Computed mean nearest-neighbour distance and surface energy for films with (11-20) faces that contain copper

Using UPET 0.3.1 at the PET-OMat-S level, we obtained the mean nearest-neighbour distance and surface energy of 8 films with (11-20) faces that contain copper, as listed below.

| crystal | crystal structure | film | mean nearest-neighbour distance (Å) | surface energy (J/m²) |
|---|---|---|---|---|
| CuAgBr2(11-20) | R3m | 8.4 Å | 2.4677 | 0.033 |
| YCuTe2(11-20) | P3m1 | 4.3 Å | 2.6633 | 0.339 |
| CuGeAsSe(11-20) | R3m | 5.9 Å | 2.4026 | 0.456 |
| LaCuO2(11-20) | R-3m | 3.9 Å | 1.9032 | 0.592 |
| AlCuAg2(11-20) | P3m1 | 8.5 Å | 2.5636 | 0.991 |
| ScInCu(11-20) | P6_3/mmc | 4.5 Å | 2.7841 | 1.154 |
| Al2Cu(11-20) | CdI2 type | 4.3 Å | 2.5554 | 1.157 |
| CoCu(11-20) | WC type | 8.6 Å | 2.3956 | 1.961 |

The mean nearest-neighbour distance and the surface energy do not appear to be related in any systematic way here.